Mean nearest-neighbour distance and maximum atomic spin moment of sheets that contain arsenic

Below are 9 sheets that contain arsenic. For each one the table gives the mean nearest-neighbour distance and maximum atomic spin moment, as calculated with PBEsol in GPAW 26.7.0.

```
crystal       mean nearest-neighbour distance (Å)  max. spin moment of an atom (μB)
Mn2AsPS6                                   2.1893                               1.9
TaVAs2Br2                                  2.5278                               0.7
TaNbV2As4Br4                               2.5221                               0.7
Fe2AsI                                     2.4800                               2.3
MnAsS3                                     2.3211                               2.1
CrAsSe4                                    2.4712                               2.2
Fe2AsCl                                    2.4135                               2.3
Ni2AsI                                     2.4072                               0.4
NbVAs2Br2                                  2.5179                               0.6
```

A mean maximum atomic spin moment of 0.7 μB applies to the 3 crystals that contain vanadium, against 1.9 μB for all other entries. For these crystals, maximum atomic spin moment and mean nearest-neighbour distance do not follow each other in any clear way.